# Calculated maximum shift of a host atom and outward shift of the neighbours of point defects in crystals that contain tin

Calculations with LDA in CP2K 2026.2 provided the maximum shift of a host atom and outward shift of the neighbours for the 10 point defects in crystals that contain tin in the following table.

| crystal | crystal structure | defect | max. shift of a host atom (Å) | mean outward shift of neighbours (Å) |
|---|---|---|---|---|
| SiGe2Sn | P3m1 | Ge-on-Si antisite (next to 1 Ge and 3 Si), cell of 32 atoms | 0.0 | 0.036 |
| Ag4SnBi | F-43m | Ag vacancy, cell of 23 atoms | 0.2 | -0.083 |
| CdSnAs2 | P-4m2 | Cd-on-As antisite, cell of 32 atoms | 0.3 | 0.169 |
| GeSn2Te2Se | P3m1 | Sn vacancy (next to 6 Te), cell of 23 atoms | 0.4 | -0.070 |
| SnSeS | I4_1md | S vacancy, cell of 23 atoms | 0.5 | 0.089 |
| SiGe5Sn2 | R3m | Ge vacancy (site 1 of 5), cell of 31 atoms | 2.0 | -0.541 |
| ZrSnSe2S2 | P3m1 | Zr-on-Sn antisite, cell of 24 atoms | 0.1 | -0.024 |
| SiGe4Sn | Cm | Sn-on-Ge antisite (site 8 of 8), cell of 36 atoms | 0.1 | 0.120 |
| MgSnO2 | Pm | Mg-on-Sn antisite (site 1 of 3), cell of 24 atoms | 0.3 | 0.030 |
| SnS2 | CdI2 type | S-on-Sn antisite, +1% biaxial strain in the (0001) plane, cell of 27 atoms | 0.1 | -0.085 |

At 0.169 Å, the outward shift of the neighbours of the Cd-on-As antisite in CdSnAs2 is the largest in the table, while the Ge vacancy in SiGe5Sn2 has the smallest, -0.541 Å. The maximum shift of a host atom and the outward shift of the neighbours show no clear relation in this table.